## Calculated maximum atomic spin moment and formation energy for crystals of four elements

We use VASP to calculate, with PBE+U, the maximum atomic spin moment and formation energy of 14 crystals of four elements. The table collects the results.

```
crystal      structure  max. spin moment of an atom (μB)  formation energy (eV/atom)
Na2V3SbO8         C2/m                              1.89                       -2.31
CrHgSbO4          Pnma                              3.67                       -1.37
BaTa2Cr2O9      Cmc2_1                              2.99                       -2.92
Mn2Ni2Ir2O9      P-3c1                              4.26                       -1.38
Nb2Cr2PbO9      Cmc2_1                              2.98                       -2.48
KTiFeF6           Imma                              3.79                       -3.17
NaSrMn2F7         Imma                              4.67                       -3.31
ZnCrHgO4        P4_322                              2.25                       -1.49
ScNiAg2F7         Imma                              1.84                       -2.64
V2Fe2CoO8         Cmce                              3.72                       -1.99
Lu2YFe3O9       Cmc2_1                              4.26                       -2.92
Rb5GdMo4O16       P2/m                              6.84                       -2.41
Ni2AsP2O10      P2_1/m                              1.84                       -1.96
Sr3TaCrO7         I4mm                              2.87                       -3.17
```

We see no clear link between the maximum atomic spin moment and the formation energy here. Compare KTiFeF6 and V2Fe2CoO8. Their maximum atomic spin moment nearly matches (3.79 μB, 3.72 μB), while the formation energy clearly differs (-3.17 eV/atom, -1.99 eV/atom).